# Volume per atom, density and formation energy for crystals that contain barium

We calculated the volume per atom, density and formation energy of 13 crystals that contain barium with PET-MAD-S 1.6, using UPET. The values are collected below. Only the mean atomic mass is not a calculated value. It is derived from the formula.

| crystal | structure | volume per atom (Å³) | density (g/cm³) | formation energy (eV/atom) | mean atomic mass (u) |
|---|---|---|---|---|---|
| BaLi4P2 | I4_1/amd | 25.21 | 2.14 | −0.824 | 32.43 |
| BaNaGa2InP4 | P-42m | 26.70 | 3.72 | −0.285 | 59.83 |
| BaP2 | P6/mmm | 24.62 | 4.48 | −0.780 | 66.43 |
| BaMg2As2 | P-3m1 | 27.09 | 4.12 | −1.165 | 67.16 |
| BaSn2P2 | I4/mmm | 28.98 | 5.00 | −0.275 | 87.34 |
| BaTiAg2Se4 | I222 | 27.19 | 5.47 | −1.155 | 89.60 |
| Ba3SeS2 | P-6m2 | 34.12 | 4.50 | −2.400 | 92.51 |
| BaAs2 | P6/mmm | 28.63 | 5.55 | −0.886 | 95.72 |
| BaRu2As2 | I4/mmm | 21.48 | 7.56 | −0.822 | 97.86 |
| Ba2PtGe3 | P6/mmm | 43.28 | 4.40 | −0.038 | 114.61 |
| Ba2Ge | Pnma | 38.86 | 4.95 | −0.680 | 115.76 |
| BaCa7Pb16 | Pm | 31.67 | 8.16 | −0.446 | 155.54 |
| BaSrPt10 | P6/mmm | 18.95 | 15.89 | −0.591 | 181.31 |

In this set, the formation energy does not follow the mean atomic mass in any clear way. At the two ends of the formation energy range are Ba2PtGe3, with −0.038 eV/atom, and Ba3SeS2, with −2.400 eV/atom.